The table lists density and mean nearest-neighbour distance for 14 crystals that contain magnesium. I calculated all values with PET-OMat-S in UPET.

```
crystal              density (g/cm³)  mean nearest-neighbour distance (Å)
Mg5Zn (P2/m)                     2.4                               2.9486
Mg2PbSe2S (P-3m1)                5.4                               2.7839
Mg3ZnS4 (P-43m)                  2.5                               2.4115
GdMg2 (cubic Laves)              4.3                               3.2231
MgNb3 (Pm-3n)                    6.7                               2.7325
MgCo2O4 (spinel)                 5.1                               1.9339
Mg3SeS2 (P3m1)                   2.5                               2.4852
Mg2ZnCd3S6 (P2/m)                4.5                               2.5293
Mg4Se3S (P-6m2)                  3.1                               2.5928
Li2Mg3Au (P-3m1)                 4.3                               2.8134
MgTa11Si8 (P4/m)                11.7                               2.5436
Mg6SnSb (Amm2)                   3.4                               3.0687
MgZnSiGeO6 (R3)                  4.9                               1.8640
MgCdTe2 (P-3m1)                  5.8                               3.0239
```

Of all entries, GdMg2 has the largest mean nearest-neighbour distance (3.2231 Å) and MgZnSiGeO6 the smallest (1.8640 Å). In this table the density does not follow the mean nearest-neighbour distance in any clear way. For Mg4Se3S and MgTa11Si8 the mean nearest-neighbour distance is almost equal (2.5928 Å, 2.5436 Å). Their densities differ clearly, 3.1 g/cm³ and 11.7 g/cm³.